Calculated volume per atom, density and effective hole mass, crystals of space group Cm

Below are volume per atom, density and effective hole mass for 8 crystals of space group Cm. All numbers come from our own PBE+D3(BJ) calculations in VASP.

| crystal | volume per atom (Å³) | density (g/cm³) | hole mass (mₑ) |
|---|---|---|---|
| In4Te2SeS | 31.535 | 5.434 | 0.131 |
| AlGaIn2TeSe3 | 28.202 | 5.085 | 0.207 |
| Bi4TeSeS4 | 27.438 | 7.085 | 0.240 |
| Sb4Te3S3 | 27.674 | 5.796 | 0.254 |
| ZnSnS2 | 21.051 | 4.895 | 0.334 |
| WSeS | 18.659 | 8.747 | 0.746 |
| Mo3TeSe4S | 20.107 | 7.005 | 0.948 |
| Be2I3Br | 31.909 | 4.152 | 2.116 |

For the density, WSeS leads the table with 8.747 g/cm³, and Be2I3Br comes last with 4.152 g/cm³. The density and the volume per atom tend to move in opposite directions: a higher density usually comes with a smaller volume per atom.

In4Te2SeS and ZnSnS2 do not fit the tendency. With the higher density (5.434 g/cm³ against 4.895 g/cm³), In4Te2SeS still has the larger volume per atom (31.535 Å³ against 21.051 Å³). The heavier atoms explain why In4Te2SeS is denser than ZnSnS2 despite its larger volume per atom. The mean atomic mass is 103 u for In4Te2SeS and 62 u for ZnSnS2, and density equals mean atomic mass over volume per atom. Bi4TeSeS4 matches Mo3TeSe4S closely in density (7.085 g/cm³ against 7.005 g/cm³) but not in volume per atom, where it has 27.438 Å³ against 20.107 Å³. Among these crystals, 5 contain selenium. Their density averages 6.671 g/cm³, while the rest average 4.948 g/cm³.